## Crystals that contain iron: formation energy and maximum atomic spin moment

The values in the table come from PBEsol calculations in VASP and give the formation energy and maximum atomic spin moment of 8 crystals that contain iron.

```json
[
  {"crystal": "K3NaFeCl6", "structure": "R-3m", "formation energy (eV/atom)": -1.5734, "max. spin moment of an atom (μB)": 3.5},
  {"crystal": "FeNi6Pt", "structure": "Cmmm", "formation energy (eV/atom)": -0.0622, "max. spin moment of an atom (μB)": 2.8},
  {"crystal": "Fe3Co4Ni5", "structure": "P4/mmm", "formation energy (eV/atom)": -0.0424, "max. spin moment of an atom (μB)": 2.8},
  {"crystal": "Ca2FeSnO6", "structure": "P4/mmm", "formation energy (eV/atom)": -2.0943, "max. spin moment of an atom (μB)": 2.8},
  {"crystal": "Fe4CoPd", "structure": "Pm", "formation energy (eV/atom)": 0.0591, "max. spin moment of an atom (μB)": 2.7},
  {"crystal": "Fe9Ni2Pt", "structure": "P4/mmm", "formation energy (eV/atom)": 0.0231, "max. spin moment of an atom (μB)": 2.7},
  {"crystal": "Fe4CoNi", "structure": "Pm", "formation energy (eV/atom)": 0.0260, "max. spin moment of an atom (μB)": 2.5},
  {"crystal": "Fe9AuSn2", "structure": "Cmmm", "formation energy (eV/atom)": 0.0814, "max. spin moment of an atom (μB)": 2.4}
]
```

The formation energy is highest for Fe9AuSn2, at 0.0814 eV/atom, and lowest for Ca2FeSnO6, at −2.0943 eV/atom. On the whole, the formation energy falls as the maximum atomic spin moment rises, with some exceptions. Compared with Ca2FeSnO6, K3NaFeCl6 has a larger maximum atomic spin moment, 3.5 μB against 2.8 μB, but a formation energy that is higher, −1.5734 eV/atom against −2.0943 eV/atom. The mean formation energy is −0.0139 eV/atom among the 4 crystals that contain nickel and −0.8818 eV/atom among the others.